### Calculated volumes per atom of crystals of three elements

Calculated values of volumes per atom are tabulated for 10 crystals of three elements. The method is PBE and the program VASP. The mean atomic mass is not a calculated result. It follows from the formula. With PBE, volumes generally come out a little too large, so the densities are slightly too low.

| crystal | structure | volume per atom (Å³) | mean atomic mass (u) |
|---|---|---|---|
| TiCoAs | half-Heusler | 14.68 | 61 |
| Mn3Ru3Ge2 | Amm2 | 13.40 | 77 |
| Dy2FeSn3 | P6_3/mmc | 23.16 | 123 |
| Ca2CoGe3 | P6/mmm | 27.47 | 59 |
| Mn4Ga5Sn | P4/m | 15.30 | 69 |
| Sm3Ni4Si4 | I-43m | 17.16 | 73 |
| MnPd2Sb | Heusler | 16.94 | 97 |
| GaAlN2 | F-43m | 11.20 | 31 |
| BaLi2Si4 | Ima2 | 23.44 | 38 |
| HfWN | Cmmm | 13.92 | 125 |

In this table the volume per atom and the mean atomic mass show no clear relation. Compare Dy2FeSn3 and BaLi2Si4: the volume per atom is 23.16 Å³ and 23.44 Å³, practically the same, but the mean atomic mass is 123 u and 38 u. The extremes of volume per atom are Ca2CoGe3 with 27.47 Å³ and GaAlN2 with 11.20 Å³.